## Computed density of states near the Fermi level, change in volume per atom and distance to the site's neighbours for point defects in crystals that contain silicon

r2SCAN calculations performed in the unnamed code provide the density of states near the Fermi level, change in volume per atom and distance to the site's neighbours of the 17 point defects in crystals that contain silicon collected here.

\begin{tabular}{lrrrrr}
\hline
crystal & crystal structure & defect & DOS within 0.4 eV of the Fermi level (states/eV per atom) & change in volume (\%) & mean distance to neighbours (Å) \\
\hline
TiTaSi4 & F222 & Nb-doped, cell of 36 atoms & 0.3 & 0.386 & 2.858 \\
PtSi & Pnma & 25\% Sn & 0.2 & 8.437 & 2.793 \\
BaSi2 & CdI2 type & 11.1\% Ta & 0.4 & -3.356 & 2.756 \\
HfTiSi2 & Pmn2\_1 & 12.5\% Zr & 0.3 & 0.302 & 2.750 \\
WSiGe & Cm & 20\% Sb & 0.2 & 3.759 & 2.740 \\
Zr2HfTiSi4 & Pm & Mo-doped, cell of 32 atoms & 0.3 & -0.536 & 2.686 \\
Mn5Si3 & P6\_3/mcm & Sn-doped, cell of 32 atoms & 0.4 & 19.541 & 2.674 \\
HfTi7Si8 & Pm & 3.12\% Al & 0.4 & 0.408 & 2.636 \\
ZrTi2NbSi8 & Cm & Ge-doped, cell of 48 atoms & 0.3 & 0.408 & 2.561 \\
ThPd2Si2 & I4/mmm & Li-doped, cell of 25 atoms & 0.4 & -0.139 & 2.518 \\
CuRh2Si & Heusler & Ni-doped, cell of 32 atoms & 0.4 & -0.042 & 2.507 \\
SiSn & Cm & 6.25\% Ga & 0.1 & -1.673 & 2.486 \\
Si2Ge2SnC & Cm & 25\% Bi & 0.2 & 1.600 & 2.368 \\
Co3NiSi8 & Pmmm & As-doped, cell of 24 atoms & 0.2 & 0.976 & 2.313 \\
Si8GeC7 & Pm & In-doped, cell of 32 atoms & 0.0 & 2.791 & 2.190 \\
Si3Ge2SnC2 & P3m1 & Ga-doped, cell of 32 atoms & 0.1 & -2.284 & 2.083 \\
Si4GeSnC4 & Cm & Al-doped, cell of 30 atoms & 0.0 & 0.974 & 2.024 \\
\hline
\end{tabular}

The density of states near the Fermi level shows no systematic dependence on the change in volume per atom for these crystals.